The formation energy and mean nearest-neighbour distance of 10 crystals of space group P2/m appear in the table that follows. They come from calculations with rVV10, carried out in the unnamed plane-wave code. The mean atomic mass column is obtained from the formula alone, not from the computed results.

```
crystal     formation energy (eV/atom)  mean atomic mass (u)  mean nearest-neighbour distance (Å)
Zr2MoSnS8                        −1.11                 54.47                               2.5242
CrCuBr4                          −0.81                 72.53                               2.5715
Cd3HgO4                          −0.96                 75.23                               2.3839
TiMoSe4                          −0.71                 76.62                               2.5777
Zr2MoSnSe8                       −0.79                 85.74                               2.6614
IrMoSe4                          −0.19                100.68                               2.5581
IrRuSe4                          −0.17                101.53                               2.5318
HfPtSe4                          −0.73                114.91                               2.6183
VPtTe4                           −0.25                126.07                               2.7477
TaMoTe4                          −0.13                131.22                               2.7970
```

Looking down the mean nearest-neighbour distance column, the values run from 2.3839 Å for Cd3HgO4 up to 2.7970 Å for TaMoTe4. As a general tendency, where the mean nearest-neighbour distance is larger, the mean atomic mass is higher too.

Compare TiMoSe4 with IrRuSe4. The mean nearest-neighbour distance of TiMoSe4 is larger (2.5777 Å against 2.5318 Å), while its mean atomic mass is lower (76.62 u against 101.53 u). The mean nearest-neighbour distance hardly distinguishes Zr2MoSnS8 (2.5242 Å) from IrRuSe4 (2.5318 Å), yet their mean atomic masses differ markedly, at 54.47 u and 101.53 u.